Table of minimum direct gaps for crystals that contain tungsten

We calculated the minimum direct gaps of 7 crystals that contain tungsten with vdW-DF2, using SIESTA, and list them in the following table. Before the property calculations, each structure was relaxed with PBE+D3(BJ). The mean atomic mass is taken from the formulas. It is not an output of the calculations.

```
crystal,minimum direct gap (eV),mean atomic mass (u)
W4MoS10 (Cm),1.45,76.79
WMoSe2S2 (P3m1),1.45,83.64
WMo2S6 (Cm),0.91,63.12
WMo3TeSe7 (P3m1),1.12,96.01
WMoTeS3 (Pmn2_1),1.32,83.93
WMoO4 (P-6m2),1.32,57.30
W4TeS7 (Cm),1.57,90.62
```

Within these crystals, the minimum direct gap gives little guide to the mean atomic mass. Of all entries, W4TeS7 has the largest minimum direct gap, at 1.57 eV, and WMo2S6 the smallest minimum direct gap, at 0.91 eV.